Crystals of space group Fm-3m that contain tungsten with their calculated density and volume per atom

Listed are 9 crystals of space group Fm-3m that contain tungsten and their density and volume per atom. The calculations used PBE and were carried out in VASP.

```
crystal,density (g/cm³),volume per atom (Å³)
Na7W,2.54,28.16
NbAl6W,2.82,32.24
Ti7W,3.94,27.30
Zr3W,9.24,20.54
WF3,10.11,9.89
WMo3,12.31,15.90
ScW3,14.57,17.00
W3Mo,16.70,16.09
CoW3,17.00,14.91
```

At one end of the volume per atom column stands NbAl6W with 32.24 Å³. At the other end stands WF3 with 9.89 Å³. In most pairs of crystals, the one with the larger volume per atom has the lower density. W3Mo and WF3 go against this. Although W3Mo has the larger volume per atom of the two (16.09 Å³ and 9.89 Å³), its density of 16.70 g/cm³ is higher than the 10.11 g/cm³ of WF3. The mean atomic mass explains the difference. For W3Mo it is 162 u, for WF3 it is 60 u. That is enough to make W3Mo the denser crystal, even with its larger volume per atom.

Calculated volumes from PBE are usually somewhat larger than measured, so the densities are somewhat too low.